**Shear modulus and transverse speed of sound of crystals that contain sulfur**

This memo covers 8 crystals that contain sulfur. Their shear modulus and transverse speed of sound come from MACE-MPA-0 calculations run in MACE and are given in the table that follows.

| crystal | structure | shear modulus (GPa) | transverse speed of sound (km/s) |
|---|---|---|---|
| MgHg3S4 | P3m1 | 14 | 1.55 |
| LaTlSeS | R3m | 18 | 1.75 |
| MgZnGeS4 | Imma | 19 | 2.36 |
| Ca6Ge2SO | C2/m | 21 | 2.68 |
| Zn3CdSe2S2 | Cmm2 | 24 | 2.27 |
| SnSO | Imma | 27 | 2.38 |
| KYSO | P2/m | 35 | 3.30 |
| Zr3HfS8 | R-3m | 59 | 3.32 |

The transverse speed of sound spans a range from 1.55 km/s for MgHg3S4 up to 3.32 km/s for Zr3HfS8. Sorting by transverse speed of sound and by shear modulus gives broadly similar orders, since crystals with a higher transverse speed of sound tend to have a higher shear modulus. A counterexample: MgZnGeS4 (transverse speed of sound 2.36 km/s, shear modulus 19 GPa) and Zn3CdSe2S2 (transverse speed of sound 2.27 km/s, shear modulus 24 GPa). The transverse speed of sound of MgZnGeS4 is higher, yet its shear modulus is lower.